Table: maximum atomic spin moment, defect formation energy and outward shift of the neighbours of manganese vacancies

This table gives calculated values of the maximum atomic spin moment, defect formation energy and outward shift of the neighbours for 9 manganese vacancies. All calculations were carried out with PBEsol in the unnamed plane-wave code.

| crystal | crystal structure | defect | max. spin moment of an atom (μB) | defect formation energy (eV) | mean outward shift of neighbours (Å) |
|---|---|---|---|---|---|
| Mn3Ni2PtSb3 | P3m1 | Mn vacancy (next to 4 Ni), cell of 35 atoms | 3.522 | 0.585 | 0.1 |
| Mn2PdIr | C2/m | Mn vacancy, cell of 31 atoms | 3.194 | 1.489 | 0.0 |
| Mn2O3 | Ia-3 | Mn vacancy (site 1 of 2), cell of 39 atoms | 3.325 | -2.321 | 0.3 |
| MnCrO4 | Cmmm | Mn vacancy, cell of 23 atoms | 2.142 | 6.256 | 0.2 |
| V2Mn2O7 | C2/m | Mn vacancy, cell of 32 atoms | 3.655 | 1.587 | 0.4 |
| Y2Mn2O7 | Fd-3m | Mn vacancy, cell of 43 atoms | 2.369 | 9.792 | 0.2 |
| Mn2ZnO6 | P-31m | Mn vacancy, cell of 26 atoms | 1.721 | 7.210 | 0.1 |
| MnNiHO3 | Cmc2_1 | Mn vacancy, cell of 23 atoms | 2.430 | 3.737 | 0.1 |
| Mn2Fe2Co | I4mm | Mn vacancy (next to 8 Fe), cell of 24 atoms | 2.487 | 2.320 | -0.1 |

The highest defect formation energy here is that of the Mn vacancy in Y2Mn2O7, 9.792 eV, and the lowest is found for the Mn vacancy in Mn2O3, -2.321 eV. The defect formation energy and the maximum atomic spin moment broadly move in opposite directions. A crystal with a higher defect formation energy will usually have a smaller maximum atomic spin moment, though not always. The Mn vacancy in V2Mn2O7 and the Mn vacancy in Mn2O3 go against this tendency. The defect formation energy is higher for the Mn vacancy in V2Mn2O7 (1.587 eV) than for the Mn vacancy in Mn2O3 (-2.321 eV), whereas the maximum atomic spin moment of the Mn vacancy in V2Mn2O7, 3.655 μB, is larger than that of the Mn vacancy in Mn2O3, 3.325 μB. All defects are neutral, and their energies refer to atoms exchanged with the pure elements.